Minimum direct gaps of crystals of space group I4/mmm, calculated values

For 15 crystals of space group I4/mmm, the minimum direct gaps were computed with HSE06@PBE in GPAW. The table shows them. These values rest on structures relaxed with PBE. The mean atomic mass column comes from the formula, not from the calculations.

| crystal | minimum direct gap (eV) | mean atomic mass (u) |
|---|---|---|
| Ca2ZnN2 | 2.0 | 34.71 |
| Sr2SnO4 | 4.5 | 51.14 |
| KAgO | 2.9 | 54.32 |
| Na2HgO2 | 3.3 | 55.71 |
| Ca4Sb2O | 2.1 | 59.98 |
| Ta2O5 | 3.5 | 63.13 |
| ZnPb2F6 | 6.3 | 65.97 |
| CdPb2F6 | 5.7 | 71.20 |
| SiPb2O4 | 3.3 | 72.35 |
| CaPb2Cl6 | 3.8 | 74.13 |
| Cs2RbBr3 | 5.3 | 98.50 |
| Cs2HgO2 | 3.7 | 99.68 |
| CsRb3I2Br2 | 4.7 | 100.37 |
| Bi2SeO2 | 2.1 | 105.79 |
| Cs2SnI4Br2 | 1.1 | 116.88 |

In this table the minimum direct gap and the mean atomic mass show no clear relation. The minimum direct gap is largest for ZnPb2F6 (6.3 eV) and smallest for Cs2SnI4Br2 (1.1 eV). Averaged over the 4 crystals that contain lead, the minimum direct gap is 4.8 eV, against 3.2 eV for the rest.